Calculations with PW91 in Quantum ESPRESSO provided the band gap and effective hole mass for the 6 crystals that contain titanium in the following table. Structural relaxation preceded the calculations and was done with PBE. The column of mean atomic mass derives from the chemical formula rather than from the calculations.

<table>
<tr><th>crystal</th><th>band gap (eV)</th><th>hole mass (mₑ)</th><th>mean atomic mass (u)</th></tr>
<tr><td>Zr2HfTiO8 (Cm)</td><td>2.86</td><td>3.50</td><td>44.7</td></tr>
<tr><td>TiGeO4 (Pmmm)</td><td>1.32</td><td>1.79</td><td>30.7</td></tr>
<tr><td>TiSn3O8 (I-42m)</td><td>1.70</td><td>2.11</td><td>44.3</td></tr>
<tr><td>Hf3TiO8 (I-42m)</td><td>3.39</td><td>1.66</td><td>59.3</td></tr>
<tr><td>TiO2 (Pbcn)</td><td>2.60</td><td>1.53</td><td>26.6</td></tr>
<tr><td>TiSiC2 (P6_3mc)</td><td>1.02</td><td>0.59</td><td>25.0</td></tr>
</table>

At 3.50 mₑ, the effective hole mass of Zr2HfTiO8 is the largest in the table, while TiSiC2 has the smallest, 0.59 mₑ. There is a tendency for the mean atomic mass to be higher where the effective hole mass is larger. This does not hold for TiSn3O8 and Hf3TiO8. The effective hole mass of TiSn3O8 is larger (2.11 mₑ against 1.66 mₑ), while its mean atomic mass is lower (44.3 u against 59.3 u).